The formation energy, volume per atom and density of crystals that contain aluminium

For 18 crystals that contain aluminium, the formation energy, volume per atom and density were calculated with PBE in SIESTA, and the results are collected in the following table.

| crystal | structure | formation energy (eV/atom) | volume per atom (Å³) | density (g/cm³) |
|---|---|---|---|---|
| Hf4ZnAl2Ga4Ag | P-1 | −0.355 | 17.3 | 9.750 |
| AlCuPt | half-Heusler | −0.377 | 17.0 | 9.303 |
| Al2CuPt | P3m1 | −0.249 | 15.0 | 8.673 |
| AlCuAgRh | F-43m | −0.228 | 14.7 | 8.530 |
| AlRh | WC type | −0.771 | 14.4 | 7.503 |
| BaSrAl2Pt2 | Pmm2 | −0.807 | 26.5 | 6.997 |
| ZrHf3Al12 | Amm2 | −0.422 | 17.3 | 5.717 |
| AlCu | P4/mmm | −0.134 | 13.6 | 5.509 |
| AlGa2N3 | P3m1 | −0.900 | 11.5 | 5.021 |
| Al2In3Sb3As2 | Imm2 | −0.206 | 31.4 | 4.828 |
| Sc6AlInN8 | Pm | −1.714 | 11.4 | 4.767 |
| Al4Ni3 | C2/m | −0.373 | 14.5 | 4.662 |
| Al3GaSb3N | Cm | −0.136 | 24.4 | 4.516 |
| GaAlAs2 | R3m | −0.438 | 24.0 | 4.273 |
| Al4SbAs2N | Pm | −0.410 | 21.1 | 3.880 |
| Al6Ni | I4/mmm | −0.185 | 15.1 | 3.459 |
| Al7Ni | P-6m2 | −0.090 | 15.5 | 3.315 |
| Al4As3P | P-43m | −0.545 | 23.1 | 3.272 |

The largest volume per atom in the table is found for Al2In3Sb3As2 (31.4 Å³), and the smallest volume per atom for Sc6AlInN8 (11.4 Å³). For these crystals, knowledge of the volume per atom gives no clear indication of the density. The density follows directly from two quantities, the mean atomic mass and the volume per atom. Their quotient, formed with the mass in u and the volume in Å³, is converted to g/cm³ by the factor 1.6605. The mean volume per atom is 25.6 Å³ among the 3 crystals that contain antimony and 16.7 Å³ among the remaining ones.

Whether each of these crystals can actually be made is not established by such calculations. Some are known only as computed structures.